Gap between filled and empty levels and maximum atomic spin moment for a set of point defects in crystals that contain nitrogen

I calculated the gap between filled and empty levels and maximum atomic spin moment of 6 point defects in crystals that contain nitrogen with optB86b-vdW, using VASP, and collected the results in the table below. The geometries were relaxed with PBE in a separate step before I ran these calculations.

```
crystal	crystal structure	defect	gap between filled and empty levels (eV)	max. spin moment of an atom (μB)
Al2InN3	Cmc2_1	5.56% C	0.00	0.27
Si3Ge3N8	P-6	C-doped, cell of 28 atoms	0.47	0.36
Si3N4	P6_3/m	C-doped, cell of 28 atoms	0.27	0.35
Si2GeN4	P2_1/m	6.25% C	0.34	0.35
ScIn2N3	Cmc2_1	In vacancy (site 1 of 2), cell of 23 atoms	0.04	0.52
Ge3N4	P6_3/m	Ge vacancy, cell of 27 atoms	0.00	0.64
```

In this table the Ge vacancy in Ge3N4 reaches the largest maximum atomic spin moment, 0.64 μB, while Al2InN3 with 5.56% C has the smallest maximum atomic spin moment, 0.27 μB. The maximum atomic spin moment and the gap between filled and empty levels do not follow each other in any clear way here. For the 3 crystals that contain silicon, the maximum atomic spin moment averages 0.35 μB, against 0.48 μB for the remaining ones.